## Results for crystals of three elements: maximum zone-centre phonon frequency without LO shift, minimum optical phonon frequency, density and volume per atom

The table below gives the maximum zone-centre phonon frequency without LO shift, minimum optical phonon frequency, density and volume per atom of 14 crystals of three elements. All values were calculated with optB88-vdW in CP2K 2026.2.

```
crystal	max. phonon at Γ, no LO shift (cm⁻¹)	min. optical phonon at Γ (cm⁻¹)	density (g/cm³)	volume per atom (Å³)
Ta2CN (P-6m2)	662.55	123.52	14.40	11.186
RbNbO3 (Amm2)	624.58	37.37	5.39	13.948
Ga2PN (P3m1)	529.73	84.24	4.69	16.332
GaBSb2 (P-4m2)	498.55	57.78	5.56	24.208
WMo3S8 (Imm2)	451.14	27.20	5.45	18.486
Al6CuRu2 (C2/m)	417.72	105.95	5.52	14.280
LiGaS2 (I-42d)	393.76	131.13	2.87	20.349
ReTeS (R3m)	359.75	112.07	8.86	21.600
GaIn2P3 (Imm2)	355.90	57.75	4.39	24.728
LiZnP (half-Heusler)	353.81	228.80	3.55	16.127
GeSeS (P2/m)	323.75	78.41	4.59	22.138
SnSeS (P-3m1)	304.41	27.70	5.00	25.442
InTlSe2 (I4/mcm)	218.82	15.08	6.76	29.305
HgCdSe2 (P3m1)	172.28	25.79	6.38	30.628
```

In most cases, the crystals with a larger volume per atom are those with a lower maximum zone-centre phonon frequency without LO shift. One exception is GaBSb2. Its volume per atom is larger than that of LiZnP (24.208 Å³ against 16.127 Å³), and still its maximum zone-centre phonon frequency without LO shift, at 498.55 cm⁻¹, is higher than that of LiZnP, at 353.81 cm⁻¹.